Using VASP with rev-vdW-DF2, the maximum shift of a host atom and outward shift of the neighbours were calculated for 8 point defects in crystals that contain carbon, and the results are gathered in the table.

\begin{tabular}{lrrrr}
\hline
crystal & crystal structure & defect & max. shift of a host atom (Å) & mean outward shift of neighbours (Å) \\
\hline
H6C6Br3N & P2\_1/m & H vacancy (site 3 of 5), cell of 31 atoms & 0.09 & 0.085 \\
Si7GeC4 & P3m1 & Si vacancy (site 6 of 7), cell of 35 atoms & 1.92 & 0.038 \\
BiC2O3 & C2/m & O vacancy (1-fold site), cell of 35 atoms & 0.59 & -0.273 \\
C & P6\_3/mmc & C vacancy (site 2 of 2), cell of 35 atoms & 0.04 & 0.041 \\
MnC2S2N2 & P-1 & S vacancy, cell of 27 atoms & 0.68 & -0.237 \\
ZrC & R3m & Zr vacancy (site 2 of 2), cell of 27 atoms & 0.22 & 0.142 \\
WC & R3m & C vacancy (site 1 of 2), cell of 27 atoms & 0.08 & -0.022 \\
CoC2S2N2 & C2/m & C-on-Co antisite, cell of 28 atoms & 0.62 & 0.130 \\
\hline
\end{tabular}

The outward shift of the neighbours does not follow the maximum shift of a host atom in any clear way across this set. At one end of the range sits the Zr vacancy in ZrC, with an outward shift of the neighbours of 0.142 Å. At the other end is the O vacancy in BiC2O3, with −0.273 Å.